Comparing density, transverse speed of sound and Young's modulus across crystals that contain germanium

The table gives calculated density, transverse speed of sound and Young's modulus for 13 crystals that contain germanium. The calculations were done in UPET 0.3.1 at the PET-OMat-S level. Unlike the other columns, the mean atomic mass is taken from the formula and not from the calculations.

| crystal | mean atomic mass (u) | density (g/cm³) | transverse speed of sound (km/s) | Young's modulus (GPa) |
|---|---|---|---|---|
| GeSn3C2 (Imm2) | 75.46 | 6.2 | 2.742 | 118 |
| Ge3Pb (Cmcm) | 106.27 | 6.2 | 1.984 | 62 |
| W3Si5Ge (Cm) | 84.95 | 10.1 | 3.870 | 365 |
| Ni3PdGe4 (Pm) | 71.63 | 8.3 | 2.421 | 129 |
| Ta2V2Si7Ge (Imm2) | 61.08 | 7.2 | 3.810 | 258 |
| ZnGeTe2 (P4/mmm) | 98.30 | 6.4 | 2.037 | 67 |
| V2GeSnH2 (Pmm2) | 49.21 | 7.0 | 3.231 | 183 |
| GePb4Te5 (R-3m) | 153.94 | 7.6 | 1.619 | 51 |
| GeSn3C2 (P3m1) | 75.46 | 6.2 | 2.353 | 89 |
| LaGe2BiO6 (R-3m) | 58.91 | 5.2 | 2.323 | 73 |
| NbVW2Si4Ge4 (Pmma) | 76.20 | 8.6 | 3.826 | 304 |
| Co3PdSi3Ge (R3) | 55.01 | 7.5 | 3.085 | 190 |
| SiGe2SnS8 (C2) | 45.71 | 3.0 | 2.131 | 32 |

Most of the time, the crystals whose Young's modulus is higher are also the ones whose transverse speed of sound is higher. Ge3Pb and SiGe2SnS8 depart from this pattern. The Young's modulus is higher for Ge3Pb (62 GPa) than for SiGe2SnS8 (32 GPa), yet the transverse speed of sound of Ge3Pb, at 1.984 km/s, is lower than the 2.131 km/s found for SiGe2SnS8. We split the table into the 5 crystals that contain silicon and the others. The mean Young's modulus is 230 GPa for the first group and 96 GPa for the second.